## Net spin moment per atom, degree of spin polarisation near the Fermi level and density of states near the Fermi level for crystals that contain iron

For 10 crystals that contain iron, the net spin moment per atom, degree of spin polarisation near the Fermi level and density of states near the Fermi level were calculated with LDA in SIESTA 5.4.2. The values are given below. The crystal structures had been relaxed beforehand with PBEsol. Calculations of this kind do not show whether all of these crystals can be made. Some of them exist only on paper.

| crystal | structure | net moment per atom (μB) | degree of spin polarisation (%) | DOS within 0.2 eV of the Fermi level (states/eV per atom) |
|---|---|---|---|---|
| BaSc2FeO6 | R-3 | 0.20 | 100 | 0.55 |
| MnFeNi6 | Pmm2 | 1.10 | 25 | 1.11 |
| MnFe3NiPt | Pm | 1.42 | 16 | 1.34 |
| BaHfFeO4 | I4mm | 0.35 | 69 | 0.32 |
| MnFeBi2O6 | R3 | 0.70 | 98 | 0.40 |
| MnFe3NiPt3 | P2/m | 1.65 | 23 | 0.83 |
| KMnFeAs2 | Cmme | 0.52 | 49 | 0.70 |
| Mn3Fe3Si2 | P-6m2 | 0.92 | 1 | 1.19 |
| Fe2CoNi2 | R-3m | 1.44 | 23 | 1.41 |
| FePdB | Ima2 | 0.77 | 43 | 0.70 |

Where the net spin moment per atom is larger, the degree of spin polarisation near the Fermi level is mostly lower. Against the tendency, the degree of spin polarisation near the Fermi level of MnFe3NiPt3 is higher than that of Mn3Fe3Si2 (23 % against 1 %), although MnFe3NiPt3 has the larger net spin moment per atom (1.65 μB against 0.92 μB).

MnFe3NiPt3 has the largest net spin moment per atom (1.65 μB) and BaSc2FeO6 the smallest net spin moment per atom (0.20 μB). Mean net spin moment per atom: 1.40 μB for the 4 crystals that contain nickel, 0.58 μB for all others.